**Survey of formation energy and net spin moment per atom in crystals that contain antimony**

This table brings together the formation energy and net spin moment per atom of 8 crystals that contain antimony. The numbers come from calculations with PBE in VASP. The column with the mean atomic mass needs no calculation, since it follows from the chemical formula.

| crystal | mean atomic mass (u) | formation energy (eV/atom) | net moment per atom (μB) |
|---|---|---|---|
| CoMo8Si2Sb4 (I-42m) | 91.3 | -0.001 | 0.00 |
| YNiSnSb (I-42d) | 97.0 | -0.431 | 0.00 |
| Hf3Ni3Sb4 (I-43d) | 119.9 | -0.565 | 0.00 |
| Ti5CoSb9 (P4/n) | 92.9 | -0.308 | 0.00 |
| V5CoSb3 (P6_3/mcm) | 75.4 | 0.027 | 0.17 |
| Y3Co6Sb5 (Pmmn) | 87.8 | -0.467 | 0.25 |
| Co5SbAs (Fd-3m) | 70.2 | 0.111 | 0.79 |
| Mn2BiSbO6 (Cm) | 53.7 | -1.427 | 0.80 |

Crystals with a higher mean atomic mass mostly have a smaller net spin moment per atom, though the trend is not strict. Compare Y3Co6Sb5 with V5CoSb3: the mean atomic mass is higher for Y3Co6Sb5 (87.8 u against 75.4 u), while the net spin moment per atom is larger (0.25 μB against 0.17 μB).